We look at the substitution energy and maximum gap near the Fermi level of 9 point defects in crystals that contain nitrogen. The numbers are calculated, not measured. The method is PBEsol, and the program is Quantum ESPRESSO.

```
crystal    crystal structure                                                                 defect  substitution energy (eV)  max. gap near the Fermi level (eV)
NaPN2                  I-42d                                             Sb-doped, cell of 32 atoms                      4.20                                3.46
SrHfC3N6                  R3                                             La-doped, cell of 44 atoms                      1.02                                3.35
Mg2SiSnN4                I-4                                             Zn-doped, cell of 32 atoms                      1.42                                1.98
GaAlN2                    Pm                                              C-doped, cell of 24 atoms                      3.78                                1.31
GaAl3N4                P-43m                                             Si-doped, cell of 32 atoms                      1.95                                1.21
Sc5GaN6                 C2/m                                             Pb-doped, cell of 36 atoms                      7.22                                0.66
Zr2SN2                  C2/m  Cl-doped, +2.4% biaxial strain in the (11-20) plane, cell of 35 atoms                      0.15                                0.62
Ga2InN3                I-4m2      Ge-doped, +2% biaxial strain in the (001) plane, cell of 30 atoms                      1.18                                0.53
Al5GaN6                 P3m1                                             Si-doped, cell of 48 atoms                      6.49                                0.39
```

The maximum gap near the Fermi level does not follow the substitution energy in any clear way. Neither rises nor falls with the other. The substitution energy is highest for Pb-doped Sc5GaN6 (7.22 eV). It is lowest for Cl-doped Zr2SN2 (0.15 eV). The 5 crystals that contain gallium have a mean substitution energy of 4.12 eV. The others have a mean of 1.70 eV. Two conventions apply. The defects are neutral. Their energies refer to exchange of atoms with the pure elements.